## Crystals that contain tellurium: density, volume per atom and maximum zone-centre phonon frequency without LO shift

PET-OMat-S calculations in UPET 0.3.1 gave the density, volume per atom and maximum zone-centre phonon frequency without LO shift listed here for 10 crystals that contain tellurium.

```
crystal	structure	density (g/cm³)	volume per atom (Å³)	max. phonon at Γ, no LO shift (cm⁻¹)
LiGaTeS	Aem2	3.85	25.48	362
MgPb3Te2Se2	P3m1	5.54	39.66	256
CsVAs2Te7	C2	4.38	42.33	250
Cr2TeSe	P-3m1	6.03	21.38	221
CrCdTeSe	R3m	5.18	29.71	185
CuSbTe2	P3m1	5.66	32.28	179
TiNiBi2Te6	R3	7.00	30.59	171
Ge2Sb2Te4Se	Cm	5.71	31.60	162
InGeBiTe4	I-4m2	6.48	33.19	149
CdPb2Te2Se	P-3m1	7.61	31.31	129
```

The density is highest for CdPb2Te2Se, at 7.61 g/cm³, and lowest for LiGaTeS, at 3.85 g/cm³. Where the maximum zone-centre phonon frequency without LO shift is higher, the density tends to be lower. Cr2TeSe goes against this: its maximum zone-centre phonon frequency without LO shift is higher than that of CuSbTe2 (221 cm⁻¹ against 179 cm⁻¹), yet its density is higher (6.03 g/cm³ against 5.66 g/cm³).